**Computed densities for crystals that contain zirconium**

The following table gives densities for 17 crystals that contain zirconium. The values were obtained from PBEsol calculations performed with GPAW 26.7.0. The mean atomic mass is not a calculated result but follows directly from the chemical formula.

| crystal | structure | density (g/cm³) | mean atomic mass (u) |
|---|---|---|---|
| BaZrTe3 | P6_3/mmc | 6.2 | 122.3 |
| ZrWSi | Ima2 | 10.3 | 101.0 |
| Zr4AlPb | P-6m2 | 7.9 | 99.8 |
| ZrRu3 | Cu3Au type | 11.0 | 98.6 |
| Zr2NbV2Re | C2/m | 9.1 | 93.9 |
| ScZrHf3AlN2 | P3m1 | 9.1 | 90.8 |
| ZrHfTi2Ge4 | Pmm2 | 8.0 | 82.0 |
| ScZrGa2 | Pmmm | 6.3 | 68.9 |
| ZrTi2 | I4/mmm | 5.6 | 62.3 |
| ZrHfCo4Si4 | C2/m | 7.8 | 61.8 |
| ScZrVMn | Pmmm | 5.9 | 60.5 |
| Zr3HfSi8 | Amm2 | 5.8 | 56.4 |
| ZrTiSi2 | Pmmn | 5.0 | 48.8 |
| KLaZr2O6 | I-42m | 5.6 | 45.6 |
| ZrTiS4 | I-4m2 | 3.5 | 44.6 |
| NaLaZr2O6 | Amm2 | 5.3 | 44.0 |
| ZrP2S6 | Fdd2 | 2.3 | 38.4 |

In general, the mean atomic mass is higher where the density is higher, although the trend is not strict. The tendency does not hold for ScZrHf3AlN2 compared with BaZrTe3. Although the density of ScZrHf3AlN2 is higher, 9.1 g/cm³ as opposed to 6.2 g/cm³, its mean atomic mass of 90.8 u is lower than the 122.3 u of BaZrTe3. Density is the mean atomic mass divided by the volume per atom. For BaZrTe3, the heavier atoms are outweighed by a larger volume per atom, 32.8 Å³ compared with 16.5 Å³ for ScZrHf3AlN2, and BaZrTe3 is therefore the less dense crystal.